Crystals of three elements: formation energy and maximum zone-centre phonon frequency without LO shift

The rows hold 18 crystals of three elements. Their formation energy and maximum zone-centre phonon frequency without LO shift are calculated values, obtained with HSE06 in the unnamed code.

\begin{tabular}{lrr}
\hline
crystal & formation energy (eV/atom) & max. phonon at Γ, no LO shift (cm⁻¹) \\
\hline
NiPt2Sn (P4/mmm) & -0.46 & 199.3 \\
NbVMo2 (F-43m) & -0.08 & 291.1 \\
InAuSn (I4/mmm) & -0.03 & 150.7 \\
Pt4SiGe (P4/mmm) & -0.71 & 389.8 \\
TaNbN (P4/nmm) & -0.78 & 590.7 \\
ScSiO (R-3m) & -2.18 & 501.0 \\
HfZnN2 (P3m1) & -1.06 & 712.2 \\
CoPd3Si8 (Pm-3m) & -0.27 & 402.8 \\
Al2Ni3Cu (P4/mmm) & -0.48 & 361.3 \\
V6SnSb (Pm-3) & -0.26 & 276.5 \\
AlIrO4 (I4\_1md) & -1.65 & 799.4 \\
AlIn3N4 (P-43m) & -0.27 & 653.2 \\
ZnGeSb2 (I-42d) & -0.07 & 233.3 \\
Ta3MoN4 (P-6m2) & -1.03 & 640.0 \\
Pd3RuSi8 (Pm-3m) & -0.33 & 389.3 \\
Nb3Co2Cu (P4/mmm) & 0.24 & 237.8 \\
ScGaO3 (R-3c) & -2.66 & 717.6 \\
AlWSe4 (C2/m) & -0.49 & 340.3 \\
\hline
\end{tabular}

Sort the rows by formation energy, and the maximum zone-centre phonon frequency without LO shift mostly falls. Exceptions exist. Take AlIn3N4: its formation energy, -0.27 eV/atom, is higher than that of Pt4SiGe, -0.71 eV/atom. Yet its maximum zone-centre phonon frequency without LO shift, 653.2 cm⁻¹, is higher than that of Pt4SiGe, 389.8 cm⁻¹.

NbVMo2 and NiPt2Sn likewise go against the tendency. With -0.08 eV/atom, NbVMo2 has the higher formation energy of the two. NiPt2Sn has -0.46 eV/atom. Yet the maximum zone-centre phonon frequency without LO shift of NbVMo2, 291.1 cm⁻¹, is higher than that of NiPt2Sn, 199.3 cm⁻¹. At the top for formation energy stands Nb3Co2Cu, with 0.24 eV/atom. At the bottom stands ScGaO3, with -2.66 eV/atom. Split the table. The 3 crystals that contain oxygen average -2.16 eV/atom in formation energy, the remaining ones -0.41 eV/atom.